# The calculated Fermi velocity and Poisson's ratio of a set of crystals that contain silver

The table below lists the Fermi velocity and Poisson's ratio of 6 crystals that contain silver, all calculated with PBEsol in GPAW.

<table>
<tr><th>crystal</th><th>structure</th><th>mean Fermi velocity (×10⁵ m/s)</th><th>Poisson's ratio</th></tr>
<tr><td>ScAg</td><td>CsCl type</td><td>4.5</td><td>0.330</td></tr>
<tr><td>Al3Ag</td><td>P4/mmm</td><td>11.1</td><td>0.301</td></tr>
<tr><td>Ag3Au</td><td>Cu3Au type</td><td>10.7</td><td>0.378</td></tr>
<tr><td>MgAgSn</td><td>half-Heusler</td><td>10.0</td><td>0.332</td></tr>
<tr><td>LiGaAg2</td><td>Heusler</td><td>12.3</td><td>0.335</td></tr>
<tr><td>KAg2Sb</td><td>Heusler</td><td>6.9</td><td>0.393</td></tr>
</table>

For Fermi velocity, LiGaAg2 sits at the upper end of the table with 12.3 ×10⁵ m/s and ScAg at the lower end with 4.5 ×10⁵ m/s. The Fermi velocity and the Poisson's ratio show no clear relation to each other here.